We collect here the band gap, Debye temperature, density and effective electron mass of 11 crystals of space group Cm. Each value was computed with PBE using the unnamed plane-wave code. A known tendency of PBE is to give band gaps below the measured ones. Not every crystal considered here is known to be producible. Calculations of this type cannot decide that question, and some of the crystals exist only in theory.

| crystal | band gap (eV) | elastic Debye temperature (K) | density (g/cm³) | electron mass (mₑ) |
|---|---|---|---|---|
| Ca2Mg4As3N | 0.6 | 364.83 | 3.2 | 0.157 |
| Al6Sb3As2P | 0.4 | 335.77 | 3.7 | 0.106 |
| Al3InSb2P2 | 0.8 | 321.90 | 3.9 | 0.261 |
| Al5GaSb2As4 | 1.0 | 333.24 | 4.0 | 0.085 |
| Y2SiGeO7 | 4.4 | 486.33 | 4.2 | 0.486 |
| AlInSbP | 0.4 | 284.76 | 4.4 | 0.062 |
| Al3Ga3Sb2As4 | 0.5 | 315.83 | 4.5 | 0.047 |
| ScAl3In2N6 | 1.7 | 546.23 | 4.7 | 0.239 |
| Cd3TeSeS | 0.5 | 178.75 | 5.2 | 0.067 |
| Sc2Sn2Te5 | 0.5 | 204.58 | 5.5 | 0.785 |
| ScAlGa2N4 | 1.9 | 734.68 | 5.6 | 0.356 |

The density ranges from 3.2 g/cm³ for Ca2Mg4As3N to 5.6 g/cm³ for ScAlGa2N4. The table shows no clear relation between the density and the effective electron mass. A mean density of 5.3 g/cm³ is found for the 3 crystals that contain scandium. The other crystals give a mean of 4.1 g/cm³.